### Computed longitudinal speed of sound and band gap for a set of crystals of space group I-4m2

Here the calculated longitudinal speed of sound and band gap are shown for 15 crystals of space group I-4m2. The values come from LDA calculations carried out in GPAW.

\begin{tabular}{lrr}
\hline
crystal & longitudinal speed of sound (km/s) & band gap (eV) \\
\hline
Mg2CdS3 & 5.3 & 2.36 \\
CdHg2S3 & 3.6 & 0.00 \\
LuYV2O8 & 6.5 & 2.95 \\
Lu2VPO8 & 6.2 & 3.23 \\
Al2GaAs2P & 6.0 & 1.27 \\
LaLuV2O8 & 6.0 & 2.94 \\
BeCd2Se3 & 4.1 & 1.01 \\
MgHg2Te3 & 3.0 & 0.19 \\
AlGa2SbP2 & 5.6 & 0.55 \\
Al2GaSbAs2 & 5.1 & 0.97 \\
Al3SbAs2 & 5.4 & 1.09 \\
GaIn2SbAs2 & 4.1 & 0.00 \\
Al2InAs2P & 5.5 & 1.22 \\
ZrGeO4 & 7.2 & 3.25 \\
Al2BAs2P & 6.8 & 0.62 \\
\hline
\end{tabular}

- Looking at the longitudinal speed of sound column, ZrGeO4 comes out on top with 7.2 km/s and MgHg2Te3 at the bottom with 3.0 km/s.
- In this table, a higher longitudinal speed of sound mostly goes along with a larger band gap.
- One exception is Al2BAs2P compared with Mg2CdS3: its longitudinal speed of sound is higher, 6.8 km/s against 5.3 km/s, but its band gap of 0.62 eV is smaller than the 2.36 eV of Mg2CdS3.
- Among the crystals, 4 contain oxygen. Their mean longitudinal speed of sound is 6.5 km/s, compared with 5.0 km/s for the remaining ones.